**Table of effective electron mass and band gap for crystals that contain tellurium**

The effective electron mass and band gap in the following table are calculated values. They were obtained with r2SCAN in VASP 6.6.1 for 8 crystals that contain tellurium. Note the two steps: the structures were relaxed with PBE, and the properties were calculated afterwards with a different method.

```
crystal      structure  electron mass (mₑ)  band gap (eV)
Li3TaTe4O12         P1               1.429           3.41
NaTeH6O6F           R3               0.729           4.19
WMoTeO9           P3m1               0.635           1.60
NaCrTeS4          P2/m               0.388           0.95
GeSnTeS             Cm               0.209           0.57
CdPb4Te2Se3         Cm               0.201           0.90
Cd8TeSe7          P3m1               0.090           0.93
Cd5TeSe4         I-4m2               0.084           0.82
```

As a tendency, a crystal with a larger effective electron mass also has a larger band gap. One exception is GeSnTeS, whose effective electron mass of 0.209 mₑ is larger than the 0.090 mₑ of Cd8TeSe7, whilst its band gap, 0.57 eV, is smaller than 0.93 eV. On average, the band gap is 3.07 eV for the 3 crystals that contain oxygen. For the remaining crystals it is 0.83 eV. The largest band gap in the table belongs to NaTeH6O6F and the smallest band gap to GeSnTeS.